The table lists 8 point defects in crystals that contain silicon. For each crystal it gives the change in volume per atom and distance to the site's neighbours. All values were calculated with r2SCAN in VASP 6.6.1.

| crystal | crystal structure | defect | change in volume (%) | mean distance to neighbours (Å) |
|---|---|---|---|---|
| Si4PbC5 | I-4 | 20% N | -0.89 | 1.949 |
| TaNb2SiC4 | P3m1 | B-doped, cell of 32 atoms | 0.73 | 2.128 |
| SiS2 | I-42d | Ni-doped, cell of 24 atoms | -0.34 | 2.155 |
| Ir3Si | I4/mcm | 25% Ge | 1.01 | 2.552 |
| SrAuSi3 | I4mm | Ag-doped, cell of 25 atoms | 0.34 | 2.559 |
| Co2SiGe | P2_1 | 12.5% Sb | 2.90 | 2.681 |
| Si8GeSn3 | P31m | 12.5% Sb | 4.86 | 2.747 |
| MoSi | P2_13 | 25% Bi | 11.58 | 2.968 |

Crystals with a larger change in volume per atom mostly have a larger distance to the site's neighbours as well. This is a tendency, not a strict rule. An exception: B-doped TaNb2SiC4 has a change in volume per atom of 0.73 %, above the -0.34 % of Ni-doped SiS2. Its distance to the site's neighbours, 2.128 Å, is smaller than the 2.155 Å of Ni-doped SiS2.